The table lists the minimum direct gap, volume per atom and formation energy of 15 crystals of three elements, calculated with RPBE in SIESTA 5.4.2.

| crystal | structure | minimum direct gap (eV) | volume per atom (Å³) | formation energy (eV/atom) |
|---|---|---|---|---|
| Mg3ZnO4 | P4/mmm | 3.1 | 10.161 | -2.39 |
| Sc3Al2N5 | C2/m | 1.6 | 10.573 | -1.56 |
| Hf3TiO8 | Cmmm | 1.6 | 10.848 | -3.12 |
| ScAlO3 | C2/m | 4.3 | 11.719 | -3.11 |
| GaInO3 | R32 | 1.3 | 12.146 | -1.58 |
| Sc3InN4 | P4/mmm | 0.4 | 12.226 | -1.36 |
| ScAlN2 | P3m1 | 3.2 | 12.774 | -1.47 |
| ScAlN2 | R3m | 3.2 | 12.844 | -1.45 |
| NbGaC2 | P6_3mc | 0.8 | 13.965 | 0.25 |
| KScO2 | R-3m | 4.2 | 14.541 | -2.71 |
| TiSi2O6 | C2 | 4.2 | 14.967 | -2.72 |
| B2SbP | P3m1 | 1.1 | 15.405 | 0.15 |
| Al5AgS8 | F-43m | 1.2 | 19.392 | -1.00 |
| Zr2GeO6 | C2 | 4.5 | 21.273 | -2.56 |
| ZrSn3S8 | R-3m | 0.7 | 25.463 | -0.70 |

On the whole, the minimum direct gap and the formation energy move in opposite directions: where the minimum direct gap is larger, the formation energy is mostly lower. Compare Zr2GeO6 with Hf3TiO8: the minimum direct gap is larger for Zr2GeO6 (4.5 eV) than for Hf3TiO8 (1.6 eV), while the formation energy of Zr2GeO6 (-2.56 eV/atom) is higher than that of Hf3TiO8 (-3.12 eV/atom). This is an exception to the tendency.